# Fermi velocity, density, density of states near the Fermi level and mean nearest-neighbour distance across crystals of two elements

Below, 11 crystals of two elements are compared by their Fermi velocity, density, density of states near the Fermi level and mean nearest-neighbour distance. Every entry is a calculated result, obtained with WC in SIESTA.

| crystal | structure | mean Fermi velocity (×10⁵ m/s) | density (g/cm³) | DOS within 0.2 eV of the Fermi level (states/eV per atom) | mean nearest-neighbour distance (Å) |
|---|---|---|---|---|---|
| AgW2 | Fmmm | 5.1 | 16.26 | 0.69 | 2.705 |
| LiAu3 | I4/mmm | 11.3 | 15.33 | 0.22 | 2.803 |
| MnCo | WC type | 3.2 | 9.37 | 1.29 | 2.410 |
| Cu3Sn | Fm-3m | 12.8 | 9.15 | 0.20 | 2.632 |
| TiRh | CsCl type | 3.5 | 8.54 | 1.38 | 2.670 |
| ZrN | rock salt | 10.4 | 7.32 | 0.33 | 2.285 |
| FeN | zinc blende | 3.7 | 6.28 | 0.66 | 1.817 |
| Zn2Si | antifluorite | 10.4 | 5.35 | 0.21 | 2.521 |
| Li2Ag | P6/mmm | 8.1 | 4.30 | 0.36 | 2.627 |
| SiC | rock salt | 5.2 | 3.99 | 0.16 | 2.029 |
| SiC | WC type | 11.0 | 3.64 | 0.28 | 2.095 |

Where the Fermi velocity is higher, the density of states near the Fermi level is mostly lower. The tendency does not hold for SiC (WC type) and SiC (rock salt): SiC (WC type) has the higher Fermi velocity, 11.0 ×10⁵ m/s against 5.2 ×10⁵ m/s, but a higher density of states near the Fermi level, 0.28 states/eV per atom against 0.16 states/eV per atom. The Fermi velocity hardly separates AgW2 (5.1 ×10⁵ m/s) from SiC (rock salt) (5.2 ×10⁵ m/s). The density of states near the Fermi level does, with 0.69 states/eV per atom against 0.16 states/eV per atom. The Fermi velocity ranges from 3.2 ×10⁵ m/s for MnCo to 12.8 ×10⁵ m/s for Cu3Sn.